Mean nearest-neighbour distance and density across crystals of two elements

For 10 crystals of two elements, the table gives the mean nearest-neighbour distance and density as calculated with PBEsol in SIESTA 5.4.2.

```
crystal  structure  mean nearest-neighbour distance (Å)  density (g/cm³)
Al2Ni         Immm                                 2.53              4.7
Cr2Se3         R-3                                 2.50              5.7
TaS         I4_1md                                 2.48             11.8
AlSe     rock salt                                 2.73              4.3
Co3S4        Fd-3m                                 2.14              5.2
PtS2         Fd-3m                                 2.38              7.1
Ag3Au        P-3m1                                 2.87             12.8
In3Pd2       P-3m1                                 2.75              9.3
Li3Bi        Fm-3m                                 2.90              5.1
NiSi          C2/c                                 2.34              6.5
```

The mean nearest-neighbour distance ranges from 2.14 Å for Co3S4 to 2.90 Å for Li3Bi. No consistent trend links the mean nearest-neighbour distance to the density among the crystals listed. Close agreement in mean nearest-neighbour distance, 2.50 Å for Cr2Se3 and 2.48 Å for TaS, comes with a clear difference in density, 5.7 g/cm³ and 11.8 g/cm³.